For 7 crystals of space group R3m, mean nearest-neighbour distance, elastic constant C33 and elastic constant C13 were calculated with LDA, using CP2K 2026.2. The results are tabulated below.

| crystal | mean nearest-neighbour distance (Å) | C33 (GPa) | C13 (GPa) |
|---|---|---|---|
| Bi2TeSeS | 2.884 | 51.0 | 28.86 |
| Cd4HgTe5 | 2.794 | 73.5 | 31.24 |
| SbAsSe3 | 2.721 | 57.3 | 30.98 |
| MgSnN2 | 2.020 | 249.6 | 56.13 |
| GaSbTe3 | 2.885 | 44.9 | 29.46 |
| Sc2TeSe2 | 2.697 | 52.8 | 13.88 |
| CrAgTeSe | 2.607 | 161.6 | 61.57 |

The largest mean nearest-neighbour distance in the table belongs to GaSbTe3 (2.885 Å), the smallest to MgSnN2 (2.020 Å). Crystals with a higher elastic constant C33 mostly have a smaller mean nearest-neighbour distance. An exception: Cd4HgTe5 has a higher elastic constant C33 than Sc2TeSe2 (73.5 GPa, 52.8 GPa), while its mean nearest-neighbour distance of 2.794 Å is larger than the 2.697 Å of Sc2TeSe2.